This page collects 11 crystals with the rock-salt structure together with their Poisson's ratio, longitudinal speed of sound, maximum atomic spin moment and Debye temperature, which we calculated with PBE using VASP.

```
crystal  Poisson's ratio  longitudinal speed of sound (km/s)  max. spin moment of an atom (μB)  elastic Debye temperature (K)
MnS                0.199                                 4.9                               4.1                         389.89
EuSe               0.208                                 3.6                               6.6                         235.88
TbO                0.228                                 4.9                               5.6                         392.06
PrN                0.255                                 5.2                               1.8                         387.12
MnTe               0.239                                 3.6                               4.1                         243.08
VN                 0.282                                 9.3                               0.3                         823.83
TbN                0.190                                 5.5                               5.9                         454.01
CrC                0.298                                 7.9                               1.5                         685.57
EuTe               0.221                                 3.1                               6.6                         189.85
EuS                0.200                                 4.2                               6.6                         286.60
CrTe               0.288                                 4.0                               3.7                         250.24
```

Averaged over the 3 crystals that contain europium, the maximum atomic spin moment is 6.6 μB, compared with 3.4 μB for the rest. Crystals with a higher Poisson's ratio mostly have a smaller maximum atomic spin moment, although the trend is not strict. One exception to this is EuTe, which has a higher Poisson's ratio than MnS (0.221 against 0.199), yet its maximum atomic spin moment of 6.6 μB is larger than the 4.1 μB of MnS.